Table of band gaps for crystals of space group P6_3/mmc that contain oxygen

For 6 crystals of space group P6_3/mmc that contain oxygen, we calculated the band gaps with revPBE, using GPAW. The results are collected in the table. The crystal structures were relaxed beforehand with PBEsol, a different method from the one used for these calculations. Unlike the other columns, the mean atomic mass comes straight from the formula and not from the calculations.

| crystal | band gap (eV) | mean atomic mass (u) |
|---|---|---|
| SiO2 | 5.7 | 20.0 |
| GaCuO2 | 1.0 | 41.3 |
| SnO2 | 1.7 | 50.2 |
| GeO2 | 2.9 | 34.9 |
| AlCuO2 | 2.0 | 30.6 |
| TiO2 | 3.4 | 26.6 |

If you compare the mean atomic mass and the band gap column, you will see that a higher mean atomic mass mostly goes with a smaller band gap. Not every pair fits. Take SnO2 (mean atomic mass 50.2 u, band gap 1.7 eV) and GaCuO2 (mean atomic mass 41.3 u, band gap 1.0 eV): SnO2 has the higher mean atomic mass, yet its band gap is larger.